# Crystals that contain zinc: volume per atom and density

For 16 crystals that contain zinc, the table gives the volume per atom and density that PET-MAD-S 1.6 calculations in UPET yield. The mean atomic mass in the table follows from the formula rather than from the calculations.

| crystal | structure | volume per atom (Å³) | density (g/cm³) | mean atomic mass (u) |
|---|---|---|---|---|
| MgZnO2 | Pmm2 | 11.82 | 4.27 | 30 |
| Zn2As2O7 | C2/m | 11.85 | 5.00 | 36 |
| ZnIn2SiO6 | R-3 | 10.38 | 6.70 | 42 |
| SrZnO2 | Pnma | 13.73 | 5.60 | 46 |
| ZrZnCu2S4 | I-42m | 19.79 | 4.32 | 51 |
| MgZn4Se2S3 | R3m | 21.45 | 4.18 | 54 |
| Zn5Cd2S7 | R3m | 21.14 | 4.35 | 55 |
| CaZn2Cd3S6 | P3m1 | 24.18 | 4.01 | 58 |
| Zn2PI | R3m | 25.75 | 4.65 | 72 |
| Sr2ZnAs2 | I4/mmm | 31.66 | 4.10 | 78 |
| Zn2CdSe3 | P3m1 | 24.70 | 5.38 | 80 |
| Zn4CdTeSe4 | Imm2 | 24.96 | 5.44 | 82 |
| Zr6ZnNi | Pm-3 | 20.19 | 6.90 | 84 |
| Zn4PbTe4Se | R3m | 30.24 | 5.81 | 106 |
| Zn3Sn2Te5 | C2/m | 26.93 | 6.61 | 107 |
| MgZn2InPt2 | Imm2 | 16.44 | 11.11 | 110 |

The volume per atom ranges from 10.38 Å³ for ZnIn2SiO6 to 31.66 Å³ for Sr2ZnAs2. When we move to crystals whose mean atomic mass is higher, the volume per atom mostly becomes larger too. Compare MgZn2InPt2 with Zn2PI: the mean atomic mass is 110 u for MgZn2InPt2 and 72 u for Zn2PI, while the volume per atom is 16.44 Å³ and 25.75 Å³. So the crystal with the higher mean atomic mass here has the smaller volume per atom. If we average over the 4 crystals that contain oxygen, we obtain a volume per atom of 11.95 Å³. The remaining crystals give 23.95 Å³.